The table below lists the c-axis product of resistivity and mean free path, entropy at 298 K, linear thermal expansion coefficient at 300 K and heat capacity at 300 K of 7 elemental crystals, calculated with PBEsol in VASP.

```
crystal,structure,c-axis product of resistivity and mean free path (×10⁻¹⁶ Ω m²),entropy at 298 K (J/(K·mol of atoms)),linear thermal expansion at 300 K (×10⁻⁶/K),isobaric heat capacity at 300 K (J/(K·mol of atoms))
Os,hcp,4.312,31.89,4.7,24.23
Re,hcp,4.483,36.53,5.5,24.82
Pd,hcp,4.530,37.45,10.7,25.83
Al,I4/mmm,5.028,26.88,19.5,23.85
Ag,P6_3/mmc,8.686,41.55,16.8,25.36
Au,P6_3/mmc,9.050,48.16,14.7,25.78
Li,bcc,9.368,27.28,39.5,23.48
```

Among the entries, Li has the largest c-axis product of resistivity and mean free path, at 9.368 ×10⁻¹⁶ Ω m², and Os has the smallest c-axis product of resistivity and mean free path, at 4.312 ×10⁻¹⁶ Ω m². The linear thermal expansion coefficient at 300 K and the c-axis product of resistivity and mean free path show a broad tendency to go together. Crystals with a larger linear thermal expansion coefficient at 300 K mostly also have a larger c-axis product of resistivity and mean free path. A counterexample is provided by Al and Au. The former has the larger linear thermal expansion coefficient at 300 K, 19.5 ×10⁻⁶/K as opposed to 14.7 ×10⁻⁶/K, but the smaller c-axis product of resistivity and mean free path, 5.028 ×10⁻¹⁶ Ω m² as opposed to 9.050 ×10⁻¹⁶ Ω m².